### Films that contain strontium compared by minimum direct gap and electron affinity

Values for minimum direct gap and electron affinity of 6 films that contain strontium come from rSCAN calculations run in VASP. Relaxation was done separately, with r2SCAN.

| crystal | crystal structure | film | minimum direct gap (eV) | electron affinity (eV) |
|---|---|---|---|---|
| SrSnS2(010) | P2_1/c | 17.5 Å | 1.936 | 2.253 |
| SrF2(111) | fluorite | 16.6 Å | 7.292 | 0.959 |
| Sr3P4(010) | Fdd2 | 8.6 Å | 1.242 | 2.083 |
| SrCaPCl(110) | P4/mmm | 12.1 Å | 1.028 | 2.537 |
| SrAgSF(100) | P4/nmm | 8.1 Å | 1.247 | 2.786 |
| SrH2(001) | Pnma | 7.2 Å | 3.513 | 1.231 |

The electron affinity ranges from 0.959 eV for SrF2(111) to 2.786 eV for SrAgSF(100). A larger electron affinity usually goes with a smaller minimum direct gap. SrSnS2(010) and Sr3P4(010) go against this: SrSnS2(010) has the larger electron affinity (2.253 eV vs 2.083 eV), yet its minimum direct gap is larger (1.936 eV vs 1.242 eV).